The distance to the site's neighbours, maximum gap near the Fermi level and change in volume per atom of point defects in crystals that contain nitrogen from calculation

We calculated the distance to the site's neighbours, maximum gap near the Fermi level and change in volume per atom of 14 point defects in crystals that contain nitrogen with PBE in VASP 6.6.1 and list the results below.

```
crystal	crystal structure	defect	mean distance to neighbours (Å)	max. gap near the Fermi level (eV)	change in volume (%)
Si3N4	Fd-3m	16.7% Ce	2.0765	1.59	16.5
Sc2AlN3	I4/mmm	6.67% Se	2.5037	0.56	8.5
CsLaNF	R3m	S-doped, cell of 28 atoms	2.8895	1.60	4.2
B2PN	P-4m2	Si-doped, cell of 32 atoms	2.0212	0.43	4.2
NaLiSi2Ge2N6	Cm	16.7% C	1.8775	2.33	2.6
GaAlN2	Pm	12.5% C	1.9963	1.46	1.3
Si2GeSn3N8	Pm	Ce-doped, cell of 28 atoms	2.2344	1.08	1.1
SiGe5N8	I-4	10% Ga	1.9073	1.89	0.9
BN	I-4m2	O-doped, −2% biaxial strain in the (001) plane, cell of 32 atoms	1.6458	3.62	0.6
Al2GaInN4	R3m	Sn-doped, cell of 32 atoms	2.1048	0.96	0.4
ScAlN2	R-3m	O-doped, cell of 28 atoms	2.2111	0.94	-0.3
Mg2SiSnN4	I-4	B-doped, cell of 32 atoms	1.6165	1.79	-1.8
Sc3In2N5	C2/m	Ti-doped, cell of 30 atoms	2.1990	1.15	-1.9
Sc5In3N8	Cm	Al-doped, cell of 32 atoms	2.1766	1.05	-2.2
```

No crystal in the table exceeds Si3N4 with 16.7% Ce in change in volume per atom, at 16.5 %, and none falls below Al-doped Sc5In3N8, at -2.2 %. Across the table, the distance to the site's neighbours varies without evident dependence on the change in volume per atom. Of the crystals listed, 3 contain indium. Their change in volume per atom averages -1.2 %, that of the others 3.4 %.